**Gap between filled and empty levels and change in volume per atom of strontium-doped crystals that contain oxygen**

The table lists gap between filled and empty levels and change in volume per atom for 8 strontium-doped crystals that contain oxygen, all calculated with r2SCAN in the unnamed plane-wave code.

```
crystal    crystal structure                      defect  gap between filled and empty levels (eV)  change in volume (%)
LiLa2FeO6                R-3  Sr-doped, cell of 40 atoms                                      0.00                  -0.1
LaYO3                  P-3m1  Sr-doped, cell of 30 atoms                                      0.00                   1.2
MgVO2                   C2/m  Sr-doped, cell of 32 atoms                                      1.33                   5.0
BaCaTi2O6               Amm2  Sr-doped, cell of 40 atoms                                      2.55                  -2.1
Ba2ZrTiO6               Amm2  Sr-doped, cell of 40 atoms                                      3.27                  -0.7
CaO2                    C2/c  Sr-doped, cell of 54 atoms                                      3.68                   1.1
BaCaW2O8                 I-4  Sr-doped, cell of 48 atoms                                      4.83                   1.4
CaAl2O4               P2_1/m  Sr-doped, cell of 28 atoms                                      5.58                   2.0
```

Taking the 4 crystals that contain calcium as one group, their mean gap between filled and empty levels is 4.16 eV, against 1.15 eV for the rest. In this table the change in volume per atom and the gap between filled and empty levels show no clear relation.